Maximum zone-centre phonon frequency without LO shift and lattice parameter a of crystals of space group P-43m that contain phosphorus

This table holds the maximum zone-centre phonon frequency without LO shift and lattice parameter a that I calculated for 11 crystals of space group P-43m that contain phosphorus. The calculations were done with GFN1-xTB in tblite.

```
crystal  max. phonon at Γ, no LO shift (cm⁻¹)  a (Å)
B4PN3                                  1081.4   3.89
B4P3N                                   831.3   4.36
GaB3P4                                  647.7   4.89
InB3P4                                  620.0   4.99
Al4AsP3                                 379.9   5.55
Al4As3P                                 386.2   5.57
Al4SbP3                                 383.9   5.61
Al3InP4                                 360.4   5.66
Ga4As3P                                 288.8   5.74
In4As3P                                 319.7   6.05
In4SbP3                                 325.5   6.09
```

- Sorting by lattice parameter a shows a tendency: the crystals with a larger lattice parameter a mostly have a lower maximum zone-centre phonon frequency without LO shift.
- In4SbP3 and Ga4As3P are an exception. In4SbP3 has the larger lattice parameter a (6.09 Å against 5.74 Å). Yet its maximum zone-centre phonon frequency without LO shift is higher, at 325.5 cm⁻¹ against 288.8 cm⁻¹.
- The largest value of maximum zone-centre phonon frequency without LO shift in this set, 1081.4 cm⁻¹, is that of B4PN3. The smallest, 288.8 cm⁻¹, is that of Ga4As3P.
- The mean maximum zone-centre phonon frequency without LO shift is 795.1 cm⁻¹ for the 4 crystals that contain boron and 349.2 cm⁻¹ for those that do not.
- For the series Al4As3P 386.2 cm⁻¹, Ga4As3P 288.8 cm⁻¹, In4As3P 319.7 cm⁻¹, in which one element moves down its group, I find that the maximum zone-centre phonon frequency without LO shift goes up at some steps and down at others.